These are my PET-MAD-S 1.6 results from UPET for 8 crystals that contain ruthenium, listing the Poisson's ratio, longitudinal speed of sound and mean nearest-neighbour distance of each.

```
crystal           Poisson's ratio  longitudinal speed of sound (km/s)  mean nearest-neighbour distance (Å)
RuSn2 (I4/mcm)             0.2970                               4.341                                 2.79
RuWMo2 (Heusler)           0.3628                               4.746                                 2.71
NbPtIrRu (P4mm)            0.3392                               4.725                                 2.70
TiIr4RuW2 (Pmm2)           0.2979                               4.803                                 2.68
PtRu7 (Fmm2)               0.2786                               5.765                                 2.65
GaRu (CsCl type)           0.3191                               5.244                                 2.60
Al4RuOs (P2_1/c)           0.2454                               6.188                                 2.57
Ru2SnSeS2 (Pc)             0.2239                               5.638                                 2.38
```

I get the highest longitudinal speed of sound for Al4RuOs, 6.188 km/s, and the lowest longitudinal speed of sound for RuSn2, 4.341 km/s. Crystals with a larger mean nearest-neighbour distance mostly have a lower longitudinal speed of sound, though not in every case. I'd point to RuWMo2 and NbPtIrRu as one exception. The mean nearest-neighbour distance is 2.71 Å for RuWMo2 and 2.70 Å for NbPtIrRu, while the longitudinal speed of sound is 4.746 km/s for RuWMo2 and 4.725 km/s for NbPtIrRu, so the longitudinal speed of sound of RuWMo2 is higher despite its larger mean nearest-neighbour distance.